**Results for crystals of space group Fddd: lattice parameter c and lattice parameter b**

Calculations with LDA in Quantum ESPRESSO yield the lattice parameter c and lattice parameter b of the 8 crystals of space group Fddd in the table.

```
crystal  c (Å)  b (Å)
Na2SeO4  12.39   9.91
Na2SO4   12.10   9.56
ZrSi2     8.86   8.56
HfSi2     8.77   8.46
TiSi2     8.43   8.12
MoSi2     8.67   7.92
Al2Ru     8.70   7.92
VSi2      8.30   7.88
```

No crystal in the table exceeds the lattice parameter c of Na2SeO4 (12.39 Å), and none falls below that of VSi2 (8.30 Å). As a tendency, crystals whose lattice parameter c is larger also have a larger lattice parameter b. An exception is Al2Ru: its lattice parameter c is larger than that of TiSi2 (8.70 Å against 8.43 Å), yet its lattice parameter b is smaller (7.92 Å against 8.12 Å). Among the crystals, 5 contain silicon. Their mean lattice parameter c is 8.61 Å, that of the others 11.06 Å.